The volume per atom and density of 13 crystals that contain nickel, calculated at the LDA level with VASP 6.6.1, are listed in the table. Unlike the other quantities, the mean atomic mass is fixed by the chemical formula and requires no calculation.

| crystal | volume per atom (Å³) | mean atomic mass (u) | density (g/cm³) |
|---|---|---|---|
| NiSi2 (fluorite) | 12.79 | 38.29 | 4.97 |
| Al3Ni5 (Cmmm) | 10.96 | 46.80 | 7.09 |
| LuNiC2 (Amm2) | 10.92 | 64.42 | 9.80 |
| Ni3Ge (Cu3Au type) | 10.65 | 62.18 | 9.70 |
| CaNi2 (cubic Laves) | 14.10 | 52.49 | 6.18 |
| Ni3Pt (Cu3Au type) | 11.32 | 92.79 | 13.61 |
| TiNi (CsCl type) | 12.69 | 53.28 | 6.97 |
| NiS (NiAs type) | 12.40 | 45.38 | 6.08 |
| NiSi (P2_13) | 10.88 | 43.39 | 6.62 |
| NiTe2 (CdI2 type) | 21.25 | 104.63 | 8.18 |
| ZnNi (P4/mmm) | 11.10 | 62.04 | 9.28 |
| YAlNi (P-62m) | 17.05 | 58.19 | 5.67 |
| NiSi (rock salt) | 12.53 | 43.39 | 5.75 |

The upper end of the density range is occupied by Ni3Pt (13.61 g/cm³) and the lower end by NiSi2 (4.97 g/cm³). In most cases, the mean atomic mass is higher where the density is higher. One counterexample is found in NiSi (P2_13), whose density is higher than that of YAlNi (6.62 g/cm³ against 5.67 g/cm³) while its mean atomic mass is lower (43.39 u against 58.19 u). More room per atom (17.05 Å³ against 10.88 Å³) explains why YAlNi is less dense than NiSi (P2_13), in spite of the heavier atoms of YAlNi. For the 3 crystals that contain silicon, the density averages 5.78 g/cm³, against 8.26 g/cm³ for all other entries.